For 11 point defects in crystals that contain germanium, the following table gives the maximum shift of a host atom and outward shift of the neighbours as calculated with Tersoff in LAMMPS.

| crystal | crystal structure | defect | max. shift of a host atom (Å) | mean outward shift of neighbours (Å) |
|---|---|---|---|---|
| SiGe | Imm2 | Si-on-Ge antisite (site 5 of 5), cell of 30 atoms | 0.03 | -0.034 |
| Si3Ge | Cmcm | Si-on-Ge antisite, cell of 32 atoms | 0.04 | -0.034 |
| SiGe11 | P3m1 | Si-on-Ge antisite (site 8 of 11), cell of 48 atoms | 0.04 | -0.030 |
| Si7Ge | R3m | Ge-on-Si antisite (site 1 of 7), cell of 32 atoms | 0.04 | 0.029 |
| SiGe3 | P3m1 | Ge-on-Si antisite (site 2 of 2), cell of 32 atoms | 0.03 | 0.030 |
| Si7Ge9 | Pm | Ge vacancy (site 5 of 9), cell of 31 atoms | 0.11 | 0.086 |
| SiGe2 | C2/m | Ge vacancy (site 2 of 4), cell of 23 atoms | 0.14 | 0.100 |
| Si9Ge5 | R3m | Ge vacancy (site 5 of 5), cell of 41 atoms | 0.25 | 0.102 |
| Si5Ge3 | Amm2 | Si vacancy (next to 4 Ge), cell of 31 atoms | 0.13 | 0.121 |
| Ge | I4_1/amd | Ge vacancy, +1% biaxial strain in the (001) plane, cell of 31 atoms | 0.15 | 0.153 |
| Si2Ge | P3m1 | Si vacancy (site 6 of 8), cell of 47 atoms | 0.84 | 0.183 |

In most cases, a crystal with a larger outward shift of the neighbours also has a larger maximum shift of a host atom. The tendency does not hold for the Ge-on-Si antisite in SiGe3 and the Si-on-Ge antisite in Si3Ge. With 0.030 Å against -0.034 Å, the Ge-on-Si antisite in SiGe3 has the larger outward shift of the neighbours, yet its maximum shift of a host atom is smaller: 0.03 Å against 0.04 Å.